### On the mean nearest-neighbour distance, surface energy, work function and band gap of films that contain zinc

For 10 films that contain zinc, the mean nearest-neighbour distance, surface energy, work function and band gap were calculated in VASP with r2SCAN, and the table collects the results.

| crystal | crystal structure | film | mean nearest-neighbour distance (Å) | surface energy (J/m²) | work function (eV) | band gap (eV) |
|---|---|---|---|---|---|---|
| ZnO(110) | rock salt | 4.5 Å | 2.09 | 1.935 | 4.9 | 0.0 |
| MgZnCdO3(100) | P2_1/m | 16.4 Å | 2.10 | 2.018 | 5.0 | 0.0 |
| Na6ZnGe2(010) | C2/m | 7.8 Å | 2.77 | 0.516 | 3.1 | 0.0 |
| MgZn2(001) | C2/c | 4.8 Å | 2.74 | 0.586 | 3.9 | 0.0 |
| ZnNi(110) | P4/mmm | 9.4 Å | 2.46 | 1.864 | 4.5 | 0.0 |
| Ca2ZnN2(100) | I4/mmm | 5.3 Å | 2.01 | 1.549 | 3.6 | 0.0 |
| ZnGeN2(10-10) | R-3m | 5.1 Å | 1.92 | 1.490 | 5.5 | 0.0 |
| MgZn2CdO4(010) | Amm2 | 4.0 Å | 1.94 | 2.853 | 5.8 | 0.0 |
| MgZnO2(010) | Cmmm | 7.8 Å | 1.90 | 3.516 | 5.2 | 0.0 |
| ZnAg3(0001) | P6_3/mmc | 6.9 Å | 2.84 | 0.869 | 4.4 | 0.0 |

- At the top of the range in mean nearest-neighbour distance stood ZnAg3(0001) with 2.84 Å, and at the bottom MgZnO2(010) with 1.90 Å.
- Crystals with a larger work function mostly had a smaller mean nearest-neighbour distance.
- A counterexample was ZnNi(110) compared with Ca2ZnN2(100). Its work function of 4.5 eV exceeded the 3.6 eV of Ca2ZnN2(100), but its mean nearest-neighbour distance of 2.46 Å was larger than the 2.01 Å of Ca2ZnN2(100).